I calculated the band gaps of 15 crystals of space group I4_1/amd with LAK, using VASP 6.6.1, and collected the results in the table below. Before these calculations, the crystal structures were relaxed with r2SCAN. The column with the mean atomic mass comes from the formulas, not from the calculations.

| crystal | band gap (eV) | mean atomic mass (u) |
|---|---|---|
| NaBiTe2 | 0.6 | 121.8 |
| ZrSe2 | 0.4 | 83.1 |
| BiO2 | 0.0 | 80.3 |
| HfO2 | 5.2 | 70.2 |
| SnO2 | 2.5 | 50.2 |
| HfSiO4 | 6.1 | 45.1 |
| RuO2 | 0.0 | 44.4 |
| TiNbN2 | 0.0 | 42.2 |
| NbO2 | 0.0 | 41.6 |
| ZnCu2O4 | 0.7 | 36.6 |
| V2H | 0.0 | 34.3 |
| CrB | 0.0 | 31.4 |
| Fe2PO5 | 0.0 | 27.8 |
| TiO2 | 2.7 | 26.6 |
| MgCrO4 | 2.2 | 23.4 |

The mean band gap comes to 1.9 eV over the 10 crystals that contain oxygen, and to 0.2 eV over all others. The band gap and the mean atomic mass do not follow each other in any clear way here.